### A table of distance to the site's neighbours, density of states near the Fermi level and change in volume per atom for cadmium-doped crystals

Here we look at 14 cadmium-doped crystals. For each one, HSE06 calculations in the unnamed plane-wave code gave the distance to the site's neighbours, density of states near the Fermi level and change in volume per atom shown in the table.

```
crystal,crystal structure,defect,mean distance to neighbours (Å),DOS within 0.4 eV of the Fermi level (states/eV per atom),change in volume (%)
PtSi,Pnma,"Cd-doped, cell of 32 atoms",2.749,0.187,1.429
BaIn9Ir2,P6/mmm,"Cd-doped, cell of 24 atoms",3.151,0.178,-0.274
AlCo,CsCl type,"Cd-doped, cell of 32 atoms",2.528,0.161,2.047
Mg3Sc2Ru,P4/mmm,"Cd-doped, cell of 54 atoms",3.140,0.342,-0.431
Sc3InN,Pm-3m,"Cd-doped, cell of 35 atoms",3.138,0.370,0.003
Sc2AlSi2,P4/mbm,"Cd-doped, cell of 30 atoms",2.685,0.267,1.164
TiAg,P4/nmm,"Cd-doped, cell of 32 atoms",2.956,0.342,0.475
AlPd,P2_13,"Cd-doped, cell of 32 atoms",2.723,0.262,1.528
MoP,WC type,"Cd-doped, cell of 36 atoms",2.576,0.285,1.921
Ti2InN,P6_3/mmc,"Cd-doped, cell of 32 atoms",3.018,0.398,0.278
InPd3,I4/mmm,"Cd-doped, cell of 32 atoms",2.843,0.303,-0.027
InNi,CsCl type,"Cd-doped, cell of 32 atoms",2.739,0.317,-0.145
GaPt5P,P4/mmm,"Cd-doped, cell of 28 atoms",2.839,0.158,1.026
AlPt2,Pnma,"Cd-doped, cell of 24 atoms",2.768,0.285,1.839
```

Cd-doped AlCo has the largest change in volume per atom, 2.047 %, and Cd-doped Mg3Sc2Ru the smallest, -0.431 %. Where the distance to the site's neighbours is larger, the change in volume per atom is usually smaller.

Not every pair follows this. For Cd-doped TiAg and Cd-doped InNi the distance to the site's neighbours is 2.956 Å and 2.739 Å, and the change in volume per atom is 0.475 % and -0.145 %, so Cd-doped TiAg has the larger distance to the site's neighbours but the larger change in volume per atom. For Cd-doped PtSi the distance to the site's neighbours is 2.749 Å and the change in volume per atom 1.429 %. For Cd-doped InNi these are 2.739 Å and -0.145 %: nearly the same distance to the site's neighbours, clearly different change in volume per atom.